# Results for crystals of space group I2_12_12_1 that contain sulfur: lattice parameter b and lattice parameter a

So far I have finished 8 crystals of space group I2_12_12_1 that contain sulfur. The table shows their lattice parameter b and lattice parameter a, all calculated with PBEsol in VASP.

\begin{tabular}{lrr}
\hline
crystal & b (Å) & a (Å) \\
\hline
AlCuSeS & 5.4065 & 5.4000 \\
Zn2SeS & 5.4984 & 5.4980 \\
GeSeS & 5.7964 & 5.5857 \\
MgZnSeS & 5.6734 & 5.6541 \\
GaAgTeS & 6.1460 & 5.7789 \\
AlAgTeS & 6.1309 & 5.8268 \\
InAgSeS & 5.9806 & 5.8589 \\
InAgTeS & 6.1918 & 6.0159 \\
\hline
\end{tabular}

I find the largest lattice parameter b for InAgTeS, at 6.1918 Å, and the smallest lattice parameter b for AlCuSeS, at 5.4065 Å. I see a general tendency for a larger lattice parameter b to go with a larger lattice parameter a. The trend fails for GaAgTeS and InAgSeS. GaAgTeS leads in lattice parameter b, 6.1460 Å to 5.9806 Å, and yet its lattice parameter a of 5.7789 Å is smaller than the 5.8589 Å of InAgSeS. I split the table: the mean lattice parameter b is 6.1123 Å for the 4 crystals that contain silver and 5.5937 Å for the remaining ones. In the series AlAgTeS 6.1309 Å, GaAgTeS 6.1460 Å, InAgTeS 6.1918 Å, only one element changes, moving down a group, and the lattice parameter b rises at each step.